We calculated the volume per atom and elastic constant C33 for 18 crystals of space group P3m1 that contain tin using SevenNet-l3i5 in SevenNet 0.13.0, and the results are gathered in the table.

```
crystal,volume per atom (Å³),C33 (GPa)
Si5GeSnC5,12.8,312.2
AgAuSn2,23.9,87.0
SiGe3Sn2,26.9,92.1
NiAuSn2,20.3,121.0
MgSnP2,25.8,104.6
Co2Ni2GeSn,12.8,215.4
SiGeSn2,28.3,104.5
TiSi2SnC2,15.3,226.4
TaGe3Sn4,29.6,84.3
Si5Sn7,28.9,90.1
MgSnAs2,28.5,67.1
Ni3PtSiSn,13.7,129.2
MgZn2SnO4,13.9,144.3
Si8Ge3Sn,22.3,135.3
Cu2AgSn2,19.1,119.4
MgSnN2,14.5,174.8
Si2SnPbC2,17.9,123.4
Mo2GeSn,20.7,149.0
```

The highest elastic constant C33 in the table belongs to Si5GeSnC5, at 312.2 GPa. At the other end, MgSnAs2 has the lowest elastic constant C33, at 67.1 GPa. There is a general tendency for a higher elastic constant C33 to go with a smaller volume per atom. Do not expect it to hold for every pair. A case that breaks the pattern is SiGeSn2. Its elastic constant C33 of 104.5 GPa is higher than the 87.0 GPa of AgAuSn2, and yet its volume per atom, at 28.3 Å³, is larger than the 23.9 Å³ of AgAuSn2. A further case is TiSi2SnC2 compared with Ni3PtSiSn: TiSi2SnC2 has a higher elastic constant C33, 226.4 GPa against 129.2 GPa, but a volume per atom that is larger, 15.3 Å³ against 13.7 Å³. For the 3 entries that contain carbon, the elastic constant C33 averages 220.7 GPa. For all other entries the average is 121.2 GPa.